The table lists the mean nearest-neighbour distance and lattice thermal conductivity at 300 K of 7 crystals that contain zinc, calculated with PET-OMat-S in UPET.

| crystal | structure | mean nearest-neighbour distance (Å) | lattice thermal conductivity at 300 K (W/(m K)) |
|---|---|---|---|
| ZnCd3Te4 | P3m1 | 2.7969 | 3.3 |
| ZnCdTe2 | Pmc2_1 | 2.7271 | 4.8 |
| MgZn3Te4 | P3m1 | 2.6922 | 9.2 |
| MgZnSe2 | P3m1 | 2.5130 | 11.1 |
| Zn3HgS4 | P-43m | 2.3971 | 4.7 |
| MgZn2S3 | Cmc2_1 | 2.3740 | 12.6 |
| Mg3ZnO4 | P-43m | 1.9953 | 36.8 |

Crystals with a higher lattice thermal conductivity at 300 K tend to have a smaller mean nearest-neighbour distance, though not without exception. An exception can be seen in MgZn3Te4 and Zn3HgS4. With a lattice thermal conductivity at 300 K of 9.2 W/(m K) against 4.7 W/(m K), MgZn3Te4 has the higher lattice thermal conductivity at 300 K, and still its mean nearest-neighbour distance is larger: 2.6922 Å against 2.3971 Å for Zn3HgS4.

With 36.8 W/(m K), the lattice thermal conductivity at 300 K of Mg3ZnO4 is the highest in the table. The lattice thermal conductivity at 300 K of ZnCd3Te4, 3.3 W/(m K), is the lowest. Averaged over the 4 crystals that contain magnesium, the lattice thermal conductivity at 300 K comes to 17.4 W/(m K), compared with 4.3 W/(m K) for the rest.